For 10 crystals that contain beryllium, the minimum direct gap and Debye temperature were calculated with LDA, using Quantum ESPRESSO 7.5. The results are gathered in the table below. The column with the mean atomic mass is not calculated. Its values follow from the formula of each crystal.

<table>
<tr><th>crystal</th><th>mean atomic mass (u)</th><th>minimum direct gap (eV)</th><th>elastic Debye temperature (K)</th></tr>
<tr><td>BeCd2Te2Se (P3m1)</td><td>94.7</td><td>0.5</td><td>173.1</td></tr>
<tr><td>BeHgS2 (R3m)</td><td>68.4</td><td>0.8</td><td>279.5</td></tr>
<tr><td>Be2TeSe (I-42d)</td><td>56.1</td><td>2.0</td><td>391.2</td></tr>
<tr><td>Be3CdSe3S (R3m)</td><td>51.1</td><td>2.5</td><td>361.4</td></tr>
<tr><td>MgBe2As2 (P-3m1)</td><td>38.4</td><td>2.5</td><td>461.9</td></tr>
<tr><td>MgBe2P2 (P-3m1)</td><td>20.9</td><td>2.7</td><td>688.4</td></tr>
<tr><td>BeTe (zinc blende)</td><td>68.3</td><td>3.6</td><td>340.3</td></tr>
<tr><td>BeH2 (rutile)</td><td>3.7</td><td>4.3</td><td>1482.3</td></tr>
<tr><td>BeSe (zinc blende)</td><td>44.0</td><td>4.4</td><td>462.3</td></tr>
<tr><td>MgBe2N2 (P-3m1)</td><td>14.1</td><td>5.5</td><td>1283.5</td></tr>
</table>

The Debye temperature and the mean atomic mass tend to move in opposite directions: where the Debye temperature is higher, the mean atomic mass is mostly lower. The tendency is not without exceptions. Compare Be2TeSe with Be3CdSe3S: the Debye temperature of Be2TeSe, 391.2 K, is higher than the 361.4 K of Be3CdSe3S, and yet the mean atomic mass of Be2TeSe, 56.1 u, is higher than that of Be3CdSe3S, 51.1 u.